Crystals of space group P4mm: density and volume per atom

For 12 crystals of space group P4mm I computed the density and volume per atom using revPBE as implemented in SIESTA. The values are collected below. The mean atomic mass is not a result of the calculations. It follows directly from the formula.

| crystal | density (g/cm³) | volume per atom (Å³) | mean atomic mass (u) |
|---|---|---|---|
| SrTiO3 | 4.87 | 12.50 | 36.70 |
| ZrTi2NbN4 | 6.46 | 10.78 | 41.99 |
| Ba2SrTi3O9 | 5.37 | 13.39 | 43.32 |
| BaTiO3 | 5.66 | 13.69 | 46.64 |
| WMoO6 | 5.27 | 14.81 | 46.97 |
| ZrHfTi2N4 | 7.88 | 11.10 | 52.68 |
| ZrTi2TaN4 | 8.17 | 10.77 | 52.99 |
| PbTiO3 | 6.89 | 14.60 | 60.61 |
| TiZn2Ni2Au | 9.66 | 14.13 | 82.16 |
| Ti2ZnPt | 9.24 | 16.00 | 89.05 |
| Zr2ZnPt | 9.65 | 19.06 | 110.73 |
| Hf2ZnPt | 13.80 | 18.57 | 154.36 |

- As a rule, a larger volume per atom goes with a higher mean atomic mass in this table.
- Compare Ba2SrTi3O9 with ZrTi2TaN4: the first has the larger volume per atom (13.39 Å³ against 10.77 Å³) and still the lower mean atomic mass (43.32 u against 52.99 u).
- In this set the volume per atom is smallest for ZrTi2TaN4 (10.77 Å³) and largest for Zr2ZnPt (19.06 Å³).

revPBE usually gives volumes slightly larger than measured, and so densities slightly too low.